The following table brings together 8 crystals that contain nitrogen, with mean nearest-neighbour distance, formation energy and Fermi velocity for each, as calculated with rSCAN in the program VASP 6.6.1.

| crystal | structure | mean nearest-neighbour distance (Å) | formation energy (eV/atom) | mean Fermi velocity (×10⁵ m/s) |
|---|---|---|---|---|
| AlBPN | Pmm2 | 1.784 | −0.4331 | 8.52 |
| VN | P4/nmm | 2.032 | −1.2033 | 4.85 |
| VN | NiAs type | 2.061 | −1.2605 | 2.44 |
| AlAsPN | Pmm2 | 2.081 | −0.1691 | 6.32 |
| NbRuCN | P3m1 | 2.094 | −0.1426 | 3.00 |
| MoN | WC type | 2.179 | −0.4663 | 6.46 |
| HfWCN | P3m1 | 2.211 | −0.7423 | 3.63 |
| HfN | rock salt | 2.254 | −2.0106 | 11.22 |

Comparing the Fermi velocity with the mean nearest-neighbour distance reveals no obvious pattern among these crystals.